**Volume per atom and density across crystals of four elements**

The table lists volume per atom and density for 19 crystals of four elements, calculated with Stillinger-Weber in LAMMPS. Mean atomic mass follows directly from composition and needs no calculation.

| crystal | structure | volume per atom (Å³) | density (g/cm³) | mean atomic mass (u) |
|---|---|---|---|---|
| Cd3HgTe3S | Imm2 | 31.47 | 6.283 | 119.1 |
| CdHg4Te4Se | R3m | 32.59 | 7.664 | 150.4 |
| ZnCd4TeS4 | I-4m2 | 25.29 | 5.062 | 77.1 |
| Zn4Hg4Se3S5 | Cm | 23.53 | 6.445 | 91.3 |
| Zn4TeSeS2 | P-42m | 22.85 | 4.835 | 66.5 |
| Cd2Hg6SeS7 | Cm | 25.41 | 7.073 | 108.2 |
| Zn5HgTe5S | P3m1 | 27.51 | 6.025 | 99.8 |
| Zn6CdHgS8 | P3m1 | 21.01 | 4.750 | 60.1 |
| Zn2CdSeS2 | I-4m2 | 22.55 | 4.740 | 64.4 |
| Hg4TeSeS2 | P-4m2 | 27.79 | 8.016 | 134.1 |
| Zn3CdSeS3 | Pm | 21.85 | 4.594 | 60.5 |
| Zn3HgSe2S2 | Amm2 | 22.68 | 5.663 | 77.3 |
| CdHgSeS | P222_1 | 26.40 | 6.667 | 106.0 |
| Zn4HgTe2S3 | R3m | 23.96 | 5.638 | 81.3 |
| ZnCd2SeS2 | Imm2 | 24.12 | 4.972 | 72.2 |
| Zn3Cd3Se2S4 | P3m1 | 23.17 | 4.895 | 68.3 |
| Zn5TeSe2S2 | R3m | 22.90 | 4.906 | 67.7 |
| Zn4CdSeS4 | R3m | 21.39 | 4.512 | 58.1 |
| Cd5HgTeSe5 | P3m1 | 28.74 | 6.188 | 107.1 |

At the top of the volume per atom range is CdHg4Te4Se with 32.59 Å³. At the bottom is Zn6CdHgS8 with 21.01 Å³. Crystals with a higher mean atomic mass mostly have a larger volume per atom as well. Compare Zn4Hg4Se3S5 and ZnCd4TeS4: mean atomic mass is 91.3 u and 77.1 u, volume per atom is 23.53 Å³ and 25.29 Å³. So Zn4Hg4Se3S5 has the higher mean atomic mass but the smaller volume per atom. Comparing Zn3HgSe2S2 with Zn3Cd3Se2S4 gives a further exception. With 77.3 u, the mean atomic mass of Zn3HgSe2S2 is higher than the 68.3 u of Zn3Cd3Se2S4, but the volume per atom of Zn3HgSe2S2 is smaller: 22.68 Å³ versus 23.17 Å³.